### Computed band gaps of crystals of three elements

Using WC in ABINIT, we calculated the band gaps of 10 crystals of three elements, which the table below summarizes. The geometries entering these calculations had been relaxed with r2SCAN. No calculation enters the mean atomic mass, which is fixed by the chemical formula.

```
crystal	mean atomic mass (u)	band gap (eV)
ScBO3 (R-3c)	20.8	4.22
CaTiO3 (R3m)	27.2	2.34
TiVC2 (R-3m)	30.7	0.00
SrTiO3 (I4/mcm)	36.7	1.89
HfTiO4 (P4/mmm)	48.4	1.35
CsCu3S2 (P-3m1)	64.6	1.56
TaSnS2 (P6_3/mmc)	90.9	0.00
Ta3NbC2 (P2_1/m)	110.0	0.00
HgPbSe2 (P3m1)	141.4	0.34
Ta2NbSb (Ama2)	144.1	0.00
```

Crystals with a larger band gap tend to have a lower mean atomic mass. Compared with TiVC2, CsCu3S2 has a larger band gap (1.56 eV against 0.00 eV) but a higher mean atomic mass (64.6 u against 30.7 u), contrary to the trend.

HgPbSe2 and TaSnS2 likewise do not follow the tendency. The band gap is larger for HgPbSe2 (0.34 eV) than for TaSnS2 (0.00 eV), whereas the mean atomic mass is higher for HgPbSe2 (141.4 u) than for TaSnS2 (90.9 u). Crystals that contain oxygen, 4 in number, have a mean band gap of 2.45 eV, whereas the others have one of 0.32 eV.